All values in the following table come from HSE06@PBE calculations in GPAW 26.7.0 and give the ionisation energy and band gap of 17 films that contain cadmium. The crystal structures used here had been relaxed beforehand with PBE.

\begin{tabular}{lrrrr}
\hline
crystal & crystal structure & film & ionisation energy (eV) & band gap (eV) \\
\hline
CaCd2As2(11-20) & P-3m1 & 4.5 Å & 5.1 & 1.58 \\
Zn3CdHg2Se6(010) & Cm & 12.7 Å & 6.2 & 1.63 \\
CdHgS2(11-20) & – & 8 Å, S at the surface & 6.4 & 1.92 \\
Cd3SeS2(11-20) & P3m1 & 4.3 Å & 6.6 & 2.87 \\
Cd2SeS(110) & – & 9 Å, S at the surface & 6.4 & 2.07 \\
ZnCdSe2(11-20) & P3m1 & 6.3 Å & 6.5 & 2.70 \\
Zn2CdSe3(11-20) & P3m1 & 4.2 Å & 6.5 & 3.05 \\
CdSe(110) & zinc blende & 13.2 Å & 6.3 & 1.81 \\
Mg2ZnCdO4(11-20) & P3m1 & 6.7 Å & 7.0 & 3.01 \\
ZnCdHgS3(11-20) & P3m1 & 4.1 Å & 6.6 & 2.84 \\
ZnCd2Te3(11-20) & P3m1 & 9.1 Å & 5.8 & 2.12 \\
Cd4Se3S(010) & Cm & 8.7 Å & 6.5 & 2.33 \\
Cd2TeSe(110) & – & 9 Å, Se at the surface & 5.9 & 1.72 \\
ZnCd2Se3(100) & I-4m2 & 8.5 Å & 6.3 & 2.19 \\
ZnCdHgTe3(010) & Imm2 & 9.2 Å & 5.6 & 1.72 \\
MgCd2Te3(11-20) & P3m1 & 4.7 Å & 6.0 & 2.88 \\
MgCdTe2(11-20) & R3m & 7.0 Å & 5.9 & 2.52 \\
\hline
\end{tabular}

The highest ionisation energy in the table belongs to Mg2ZnCdO4(11-20) (7.0 eV), and the lowest to CaCd2As2(11-20) (5.1 eV). As a rule of thumb for this table, a larger band gap goes along with a higher ionisation energy, though not in every case.

MgCd2Te3(11-20) and Cd4Se3S(010) break the pattern: MgCd2Te3(11-20) has the larger band gap of the two (2.88 eV versus 2.33 eV), and still its ionisation energy (6.0 eV) is lower than that of Cd4Se3S(010) (6.5 eV). The 5 crystals that contain tellurium have a mean ionisation energy of 5.8 eV, while the others average 6.4 eV.